Let me start with what is in the table: 8 point defects in crystals that contain sulfur and their maximum shift of a host atom and outward shift of the neighbours, each value from a SevenNet 0.13.0 calculation with SevenNet-0.

```
crystal	crystal structure	defect	max. shift of a host atom (Å)	mean outward shift of neighbours (Å)
In2Ni3S2	R-3m	Ni-on-In antisite (6-fold site), cell of 28 atoms	0.059	-0.06
ZnCd3S4	P-43m	Zn-on-Cd antisite, cell of 32 atoms	0.164	-0.16
Ni3S4	Fd-3m	Ni-on-S antisite, cell of 28 atoms	0.187	0.18
TaCr3Ag2S8	R-3m	Ag vacancy, cell of 27 atoms	0.344	-0.12
Cd3TeSeS	P3m1	Cd vacancy (next to 1 S and 3 Te), cell of 23 atoms	0.351	-0.31
Zn2SeS	R3m	Se vacancy (site 2 of 2), cell of 31 atoms	0.663	-0.30
ZnS	R3m	S vacancy (site 1 of 3), cell of 23 atoms	0.839	-0.07
Ga2Te2S	Cc	Ga vacancy (next to 2 S and 2 Te), cell of 39 atoms	1.177	-0.11
```

Knowing the outward shift of the neighbours of one of these crystals wouldn't let us guess its maximum shift of a host atom with any confidence.